### Calculated minimum optical phonon frequency, density, maximum zone-centre phonon frequency without LO shift and mean nearest-neighbour distance for crystals of four elements

We look at 16 crystals of four elements in this table. The minimum optical phonon frequency, density, maximum zone-centre phonon frequency without LO shift and mean nearest-neighbour distance were calculated with MACE-MPA-0, using MACE.

| crystal | structure | min. optical phonon at Γ (cm⁻¹) | density (g/cm³) | max. phonon at Γ, no LO shift (cm⁻¹) | mean nearest-neighbour distance (Å) |
|---|---|---|---|---|---|
| ScSbTe2Se | Imm2 | -69.31 | 5.738 | 187.3 | 2.92 |
| Rb2LaLuS4 | C2/m | 62.76 | 4.421 | 253.8 | 2.90 |
| Zr3Ti4VSi8 | Pmm2 | -80.76 | 4.881 | 371.9 | 2.60 |
| Zr2TiNbSi8 | Pmm2 | 78.67 | 4.835 | 448.9 | 2.54 |
| Al6Co2RhRu3 | P2/m | 124.28 | 7.302 | 366.6 | 2.53 |
| MnFe2Co4Ni5 | Pmm2 | 107.04 | 8.553 | 249.2 | 2.50 |
| SrCaZr2O6 | Fm-3m | -210.31 | 4.622 | 829.3 | 2.26 |
| Ba2MoPbO6 | P4/mmm | -67.64 | 6.999 | 551.9 | 2.25 |
| KLaHfO4 | P4/nmm | 37.67 | 6.171 | 770.1 | 2.18 |
| Y2ZrCdO6 | P2_1/c | 42.07 | 5.572 | 669.9 | 2.17 |
| SrCaSn2O6 | Pmm2 | 58.31 | 5.536 | 720.8 | 2.16 |
| SrSc2HfO6 | Pmc2_1 | 87.88 | 6.041 | 658.4 | 2.12 |
| Gd2ScAlO6 | P4/mmm | -198.25 | 6.794 | 786.8 | 2.06 |
| SrAlInO4 | R3m | 66.92 | 5.024 | 686.7 | 2.04 |
| Mg2GeS2O2 | Cm | 31.04 | 3.290 | 553.2 | 2.03 |
| Li2ZrMoO6 | R3 | 133.27 | 4.381 | 854.6 | 1.97 |

The largest mean nearest-neighbour distance belongs to ScSbTe2Se (2.92 Å). The smallest mean nearest-neighbour distance belongs to Li2ZrMoO6 (1.97 Å). Compare the mean nearest-neighbour distance with the maximum zone-centre phonon frequency without LO shift. On the whole, a larger mean nearest-neighbour distance comes with a lower maximum zone-centre phonon frequency without LO shift. Compare SrCaZr2O6 with Mg2GeS2O2. The mean nearest-neighbour distance is 2.26 Å for SrCaZr2O6 and 2.03 Å for Mg2GeS2O2. By the tendency, you would expect the opposite of what we find: the maximum zone-centre phonon frequency without LO shift of SrCaZr2O6 is higher, 829.3 cm⁻¹ against 553.2 cm⁻¹.

A quick word on the phonon table. Negative entries are not real negative frequencies. They mark imaginary ones, and those show that this form of the structure is not stable.